Here we consider 8 point defects in crystals that contain tin and report their maximum shift of a host atom, outward shift of the neighbours and defect formation energy, which were calculated at the PET-MAD-S 1.6 level with UPET 0.3.1.

```json
[
  {"crystal": "Si3Ge5Sn2", "crystal structure": "Imm2", "defect": "Sn vacancy, cell of 29 atoms", "max. shift of a host atom (Å)": 0.538, "mean outward shift of neighbours (Å)": -0.42, "defect formation energy (eV)": 2.6},
  {"crystal": "Zr4Hf3Sn", "crystal structure": "Pmm2", "defect": "Hf vacancy (site 3 of 3), cell of 31 atoms", "max. shift of a host atom (Å)": 0.060, "mean outward shift of neighbours (Å)": -0.02, "defect formation energy (eV)": 2.5},
  {"crystal": "Si3Ge2Sn3C4", "crystal structure": "Cm", "defect": "Sn vacancy (next to 4 C), cell of 35 atoms", "max. shift of a host atom (Å)": 0.403, "mean outward shift of neighbours (Å)": 0.38, "defect formation energy (eV)": 2.5},
  {"crystal": "CdSnSb2", "crystal structure": "P3m1", "defect": "Sb-on-Sn antisite, cell of 36 atoms", "max. shift of a host atom (Å)": 0.052, "mean outward shift of neighbours (Å)": 0.03, "defect formation energy (eV)": 0.7},
  {"crystal": "Ta6InSn", "crystal structure": "Pm-3", "defect": "In-on-Ta antisite, cell of 32 atoms", "max. shift of a host atom (Å)": 0.099, "mean outward shift of neighbours (Å)": 0.04, "defect formation energy (eV)": 0.6},
  {"crystal": "InAg6Sn", "crystal structure": "P4/mmm", "defect": "Ag vacancy (next to 8 Ag, 2 In and 2 Sn), cell of 31 atoms", "max. shift of a host atom (Å)": 0.123, "mean outward shift of neighbours (Å)": -0.04, "defect formation energy (eV)": 0.5},
  {"crystal": "Ge2Sn", "crystal structure": "P-3m1", "defect": "Ge vacancy (next to 3 Ge and 1 Sn), cell of 23 atoms", "max. shift of a host atom (Å)": 2.032, "mean outward shift of neighbours (Å)": -0.55, "defect formation energy (eV)": 0.5},
  {"crystal": "Ag3Au3Sn2", "crystal structure": "P-6m2", "defect": "Ag-on-Sn antisite (site 2 of 2), cell of 24 atoms", "max. shift of a host atom (Å)": 0.412, "mean outward shift of neighbours (Å)": -0.07, "defect formation energy (eV)": -0.1}
]
```

The maximum shift of a host atom and the outward shift of the neighbours broadly move in opposite directions: where the maximum shift of a host atom is larger, the outward shift of the neighbours is usually smaller. Among the departures from this tendency is the Sn vacancy in Si3Ge2Sn3C4. Its maximum shift of a host atom of 0.403 Å exceeds the 0.060 Å of the Hf vacancy in Zr4Hf3Sn, whereas its outward shift of the neighbours (0.38 Å) is larger than the -0.02 Å found for the Hf vacancy in Zr4Hf3Sn. Each defect is treated as neutral, and its energy is defined relative to the pure elements, with which atoms are exchanged.